Using VASP with PBE+D3, we computed the band gap, density, volume per atom and refractive index of 10 crystals of two elements. The results are listed in the table. Band gaps calculated with PBE+D3 are usually smaller than measured ones.

| crystal | structure | band gap (eV) | density (g/cm³) | volume per atom (Å³) | long-wavelength refractive index |
|---|---|---|---|---|---|
| BP | zinc blende | 1.2 | 3.0 | 11.57 | 3.03 |
| AlN | rock salt | 4.6 | 4.1 | 8.28 | 2.26 |
| BaS | rock salt | 2.2 | 4.3 | 32.42 | 2.19 |
| AlN | wurtzite | 4.2 | 3.2 | 10.49 | 2.12 |
| NaI | rock salt | 3.7 | 3.8 | 32.72 | 1.85 |
| NaBr | rock salt | 4.2 | 3.2 | 26.30 | 1.70 |
| NaCl | rock salt | 5.1 | 2.2 | 22.46 | 1.58 |
| CaF2 | fluorite | 7.2 | 3.1 | 13.77 | 1.50 |
| SrF2 | fluorite | 6.8 | 4.2 | 16.54 | 1.49 |
| MgF2 | fluorite | 6.3 | 3.4 | 10.19 | 1.45 |

When the crystals were compared, those with a larger band gap mostly had a lower refractive index. The trend was broken by AlN (rock salt) and NaI: although the band gap of AlN (rock salt) (4.6 eV) was larger than that of NaI (3.7 eV), its refractive index (2.26) was higher than that of NaI (1.85). The refractive index increased steadily along the series NaCl 1.58, NaBr 1.70, NaI 1.85, in which one element moved down its group. The highest refractive index in the table was found for BP, at 3.03, while the lowest refractive index was that of MgF2, at 1.45.